Exercise: comparing band gaps across crystals of space group P1

Let us work through a set of 8 crystals of space group P1. Their band gaps were calculated with GPAW at the HSE06@PBE level and are listed below. All crystal structures were first relaxed with PBEsol, and the calculations were then done on those structures. The mean atomic mass needs no calculation of the electronic structure. The formula is enough to give it.

```
crystal         band gap (eV)  mean atomic mass (u)
SnSeS                     2.2                    77
GeSeS                     2.7                    61
TaNb3N4O4                 3.1                    48
SiSeS                     3.5                    46
Zn4Si2GeSnN8              3.3                    39
Nb4AsP3O16                3.7                    33
Si4GeSnN8                 4.2                    30
NaCa2LiSi2H2O8            6.6                    19
```

Reading down the band gap column, NaCa2LiSi2H2O8 has the largest value at 6.6 eV, and SnSeS has the smallest at 2.2 eV. As a rule, a larger band gap tends to come with a lower mean atomic mass in this table, though not in every case. Compare SiSeS and Zn4Si2GeSnN8. SiSeS has the larger band gap, 3.5 eV against 3.3 eV. But its mean atomic mass, 46 u, is higher than the 39 u of Zn4Si2GeSnN8. Among the crystals, 4 contain silicon. Their band gap averages 4.4 eV, and that of the other crystals averages 2.9 eV.